The values below were calculated, not measured. They cover entropy at 298 K and mean nearest-neighbour distance for 14 crystals that contain palladium and were obtained with PBEsol in VASP. The mean atomic mass was derived from the formula alone.

```json
[
  {"crystal": "ScPd3", "structure": "Cu3Au type", "entropy at 298 K (J/(K·mol of atoms))": 34.69, "mean nearest-neighbour distance (Å)": 2.789, "mean atomic mass (u)": 91.1},
  {"crystal": "Sc4NiPd3Sb4", "structure": "P-43m", "entropy at 298 K (J/(K·mol of atoms))": 32.76, "mean nearest-neighbour distance (Å)": 2.663, "mean atomic mass (u)": 87.1},
  {"crystal": "HfPdSi", "structure": "half-Heusler", "entropy at 298 K (J/(K·mol of atoms))": 30.21, "mean nearest-neighbour distance (Å)": 2.598, "mean atomic mass (u)": 104.3},
  {"crystal": "CaPd2P2", "structure": "Fmmm", "entropy at 298 K (J/(K·mol of atoms))": 32.20, "mean nearest-neighbour distance (Å)": 2.469, "mean atomic mass (u)": 63.0},
  {"crystal": "YPd2Sn", "structure": "Heusler", "entropy at 298 K (J/(K·mol of atoms))": 45.98, "mean nearest-neighbour distance (Å)": 2.898, "mean atomic mass (u)": 105.1},
  {"crystal": "PdSbS", "structure": "P2_13", "entropy at 298 K (J/(K·mol of atoms))": 33.76, "mean nearest-neighbour distance (Å)": 2.511, "mean atomic mass (u)": 86.7},
  {"crystal": "CsRb3Pd2C4", "structure": "Cm", "entropy at 298 K (J/(K·mol of atoms))": 36.76, "mean nearest-neighbour distance (Å)": 2.169, "mean atomic mass (u)": 65.0},
  {"crystal": "LiPd2Si", "structure": "Heusler", "entropy at 298 K (J/(K·mol of atoms))": 28.66, "mean nearest-neighbour distance (Å)": 2.544, "mean atomic mass (u)": 62.0},
  {"crystal": "AuPd3", "structure": "Cu3Au type", "entropy at 298 K (J/(K·mol of atoms))": 37.77, "mean nearest-neighbour distance (Å)": 2.775, "mean atomic mass (u)": 129.1},
  {"crystal": "LuPd2Si2", "structure": "I4/mmm", "entropy at 298 K (J/(K·mol of atoms))": 32.33, "mean nearest-neighbour distance (Å)": 2.500, "mean atomic mass (u)": 88.8},
  {"crystal": "YPdBi", "structure": "half-Heusler", "entropy at 298 K (J/(K·mol of atoms))": 40.51, "mean nearest-neighbour distance (Å)": 2.869, "mean atomic mass (u)": 134.8},
  {"crystal": "Li2PdSb", "structure": "F-43m", "entropy at 298 K (J/(K·mol of atoms))": 30.64, "mean nearest-neighbour distance (Å)": 2.725, "mean atomic mass (u)": 60.5},
  {"crystal": "BePd", "structure": "CsCl type", "entropy at 298 K (J/(K·mol of atoms))": 24.03, "mean nearest-neighbour distance (Å)": 2.424, "mean atomic mass (u)": 57.7},
  {"crystal": "Sc2NiPdSb2", "structure": "P-4m2", "entropy at 298 K (J/(K·mol of atoms))": 31.88, "mean nearest-neighbour distance (Å)": 2.648, "mean atomic mass (u)": 83.1}
]
```

Where the entropy at 298 K was higher, the mean atomic mass was mostly higher too. Against this tendency, CsRb3Pd2C4 had a higher entropy at 298 K than HfPdSi (36.76 J/(K·mol of atoms) and 30.21 J/(K·mol of atoms)) but a lower mean atomic mass (65.0 u and 104.3 u). The entropy at 298 K ranged from 24.03 J/(K·mol of atoms) for BePd to 45.98 J/(K·mol of atoms) for YPd2Sn. The entropy at 298 K was almost equal for HfPdSi and Li2PdSb, at 30.21 J/(K·mol of atoms) and 30.64 J/(K·mol of atoms), while the mean atomic mass differed clearly, at 104.3 u and 60.5 u.